The table below lists the density of states near the Fermi level and mean nearest-neighbour distance of 12 films that contain nickel, all calculated with PBEsol in the unnamed code.

```
crystal          crystal structure                     film  DOS within 0.2 eV of the Fermi level (states/eV per atom)  mean nearest-neighbour distance (Å)
Ni5P8Se2(001)                    –  14 Å, Se at the surface                                                       0.34                               2.2144
CoNiSi4(11-20)                   –   9 Å, Co at the surface                                                       0.39                               2.2894
CoNi2PtSi4(010)                  –  12 Å, Co at the surface                                                       0.44                               2.2588
Al2NiPt(100)                  P2_1                    4.7 Å                                                       0.48                               2.4292
LaNiBN(001)                 P4/nmm                   22.1 Å                                                       0.48                               1.8900
Ga4Ni3(001)                   C2/m                    4.6 Å                                                       0.57                               2.3734
Ni8Si2GeSn(010)                  –  10 Å, Sn at the surface                                                       0.63                               2.3209
NiW(110)                    P4/mmm                    9.4 Å                                                       0.90                               2.5450
Ta2Ni3(100)                 P4/nmm                    6.3 Å                                                       1.09                               2.4670
NiPtMo(100)                   Imm2                    6.7 Å                                                       1.10                               2.5294
FeNi(10-10)                   R-3m                    3.6 Å                                                       1.19                               2.3786
Co2Ni2Pt(11-20)                R3m                    6.4 Å                                                       1.39                               2.3757
```

The mean nearest-neighbour distance spans a range from 1.8900 Å for LaNiBN(001) up to 2.5450 Å for NiW(110). A larger mean nearest-neighbour distance mostly goes together with a higher density of states near the Fermi level in this table, although some crystals depart from this. NiW(110) is an exception: its mean nearest-neighbour distance is larger than that of Co2Ni2Pt(11-20) (2.5450 Å against 2.3757 Å), yet its density of states near the Fermi level is lower, 0.90 states/eV per atom against 1.39 states/eV per atom. In mean nearest-neighbour distance, Ga4Ni3(001) and Co2Ni2Pt(11-20) are almost alike, at 2.3734 Å and 2.3757 Å. In density of states near the Fermi level they are not: Ga4Ni3(001) has 0.57 states/eV per atom, Co2Ni2Pt(11-20) has 1.39 states/eV per atom.